## Calculated outward shift of the neighbours, maximum shift of a host atom and gap between filled and empty levels for point defects in crystals that contain tungsten

Each row holds one of 10 point defects in crystals that contain tungsten, with its outward shift of the neighbours, maximum shift of a host atom and gap between filled and empty levels as calculated by PBE+D3(BJ) in VASP.

\begin{tabular}{lrrrrr}
\hline
crystal & crystal structure & defect & mean outward shift of neighbours (Å) & max. shift of a host atom (Å) & gap between filled and empty levels (eV) \\
\hline
WMo3Se8 & P-6m2 & W-on-Mo antisite (site 1 of 2), cell of 36 atoms & 0.003 & 0.01 & 0.783 \\
WMoSeS3 & P3m1 & W-on-Mo antisite (next to 6 S), cell of 36 atoms & 0.000 & 0.00 & 0.619 \\
W3MoSe8 & Pmm2 & Se vacancy (site 3 of 4), cell of 23 atoms & -0.079 & 0.10 & 0.547 \\
W3MoTe2Se6 & P3m1 & Te-on-Se antisite (site 3 of 6), cell of 36 atoms & 0.072 & 0.08 & 0.363 \\
W2Mo2TeSe7 & P3m1 & W vacancy (next to 6 Se), cell of 35 atoms & -0.011 & 0.04 & 0.000 \\
WMoP2Cl2 & P3m1 & P vacancy (next to 3 W), cell of 23 atoms & -0.016 & 0.04 & 0.000 \\
W4Se7S & P3m1 & Se-on-W antisite (site 1 of 4), cell of 36 atoms & 0.126 & 0.20 & 0.000 \\
WMo3Se4S4 & P3m1 & Mo vacancy (next to 3 S and 3 Se), cell of 35 atoms & -0.015 & 0.15 & 0.000 \\
WMoTe2S2 & P3m1 & W vacancy, cell of 23 atoms & -0.029 & 0.30 & 0.000 \\
WMo3Se2S6 & P3m1 & S vacancy (site 5 of 6), cell of 35 atoms & 0.002 & 0.07 & 0.000 \\
\hline
\end{tabular}

The outward shift of the neighbours ranges from −0.079 Å for the Se vacancy in W3MoSe8 to 0.126 Å for the Se-on-W antisite in W4Se7S. Across these crystals, the maximum shift of a host atom and the outward shift of the neighbours do not relate in any obvious pattern.